Computed minimum direct gaps for crystals of three elements

Using PySCF with HSE06, the minimum direct gaps were calculated for 16 crystals of three elements, and the results are collected below. The crystal structures had been relaxed beforehand with LDA. The mean atomic mass is not a calculated result but follows directly from the chemical formula.

| crystal | structure | mean atomic mass (u) | minimum direct gap (eV) |
|---|---|---|---|
| In2SbAs | P-4m2 | 106.58 | 0.23 |
| ZnHg3Te4 | P-4m2 | 147.19 | 0.25 |
| HgCdTe2 | P3m1 | 142.05 | 0.47 |
| GaIn3As4 | P-43m | 89.23 | 0.49 |
| In2SbP | P-4m2 | 95.59 | 0.54 |
| In4SbP3 | P-43m | 84.25 | 0.65 |
| CuSbI4 | P2/m | 115.48 | 0.87 |
| CuSbBr4 | P2/m | 84.15 | 1.35 |
| CuSbCl4 | P2/m | 54.52 | 1.77 |
| BaSnO3 | cubic perovskite | 60.81 | 2.74 |
| BaTiO3 | cubic perovskite | 46.64 | 3.20 |
| BaHI | P4/nmm | 88.41 | 3.83 |
| BaZrO3 | cubic perovskite | 55.31 | 4.91 |
| PbClF | half-Heusler | 87.22 | 5.15 |
| CaTlCl3 | cubic perovskite | 70.16 | 5.27 |
| RbCaCl3 | cubic perovskite | 46.38 | 6.84 |

Of all entries, the minimum direct gap is largest for RbCaCl3, at 6.84 eV, and smallest for In2SbAs, at 0.23 eV. As a rule, though not without exception, the crystals with a higher mean atomic mass show a smaller minimum direct gap. PbClF and CuSbCl4 run against this tendency. The mean atomic mass of PbClF is higher (87.22 u against 54.52 u), yet its minimum direct gap is larger (5.15 eV against 1.77 eV). CaTlCl3 and BaTiO3 also do not follow the trend. The mean atomic mass is higher for CaTlCl3 (70.16 u) than for BaTiO3 (46.64 u), while the minimum direct gap of CaTlCl3 (5.27 eV) is larger than that of BaTiO3 (3.20 eV). The 4 crystals that contain chlorine have a mean minimum direct gap of 4.76 eV, compared with 1.63 eV for the rest.